For 8 crystals of space group F-43m, the table reports the elastic constant C44, elastic constant C11 and mean nearest-neighbour distance, computed at the PET-OMAD-S level in UPET.

```
crystal	C44 (GPa)	C11 (GPa)	mean nearest-neighbour distance (Å)
Na2CdPb	19.44	31	3.1808
Ca2LiGe	2.58	25	3.0995
CsRbSnBr6	7.97	17	2.8805
MgAgPdSn	53.85	108	2.8289
LiPtRhBi	46.07	58	2.7545
TaW2Mo	91.02	405	2.7489
TiV4Mo	36.28	240	2.5978
TiSn5N8	116.44	291	2.0673
```

The mean nearest-neighbour distance ranges from 2.0673 Å for TiSn5N8 to 3.1808 Å for Na2CdPb. As a tendency, the elastic constant C11 is lower for crystals whose mean nearest-neighbour distance is larger. Na2CdPb and CsRbSnBr6 run against the tendency: with a mean nearest-neighbour distance of 3.1808 Å against 2.8805 Å, Na2CdPb has the larger mean nearest-neighbour distance, whereas its elastic constant C11, 31 GPa against 17 GPa, is higher. LiPtRhBi and TaW2Mo differ little in the mean nearest-neighbour distance, at 2.7545 Å and 2.7489 Å, but their elastic constant C11, 58 GPa and 405 GPa, is distinctly different.